### Bulk modulus, Young's modulus and minimum optical phonon frequency across crystals of space group Cm

Here we collect 9 crystals of space group Cm. For each, the bulk modulus, Young's modulus and minimum optical phonon frequency were calculated with PET-OMat-S, using UPET 0.3.1.

| crystal | bulk modulus (GPa) | Young's modulus (GPa) | min. optical phonon at Γ (cm⁻¹) |
|---|---|---|---|
| MnCoNi2B2 | 218 | 244.25 | 86.58 |
| Sc4Al3N7 | 206 | 357.80 | 85.96 |
| Al5Ru3Mo3 | 163 | 188.61 | 83.30 |
| Ta2NbPO10 | 129 | 177.16 | 66.01 |
| AlGa2As3 | 62 | 97.66 | 60.38 |
| Sc2Nb2AgAu | 103 | 91.79 | 58.90 |
| Mg2ZnHgTe4 | 35 | 37.10 | 25.69 |
| GaIn7Sb7N | 38 | 46.11 | 22.12 |
| Zn5HgTe5S | 43 | 52.18 | 20.53 |

Crystals with a higher Young's modulus mostly have a higher minimum optical phonon frequency as well, although this is a tendency rather than a strict rule. An exception appears with Zn5HgTe5S and Mg2ZnHgTe4. The minimum optical phonon frequency of Zn5HgTe5S is lower (20.53 cm⁻¹, against 25.69 cm⁻¹ for Mg2ZnHgTe4), even though Zn5HgTe5S has the higher Young's modulus (52.18 GPa, against 37.10 GPa). MnCoNi2B2 has the highest minimum optical phonon frequency of the table, 86.58 cm⁻¹. At the other end is Zn5HgTe5S, with 20.53 cm⁻¹. If we separate out the 3 crystals that contain aluminium, their minimum optical phonon frequency averages 76.55 cm⁻¹. For the rest, the average is 46.64 cm⁻¹.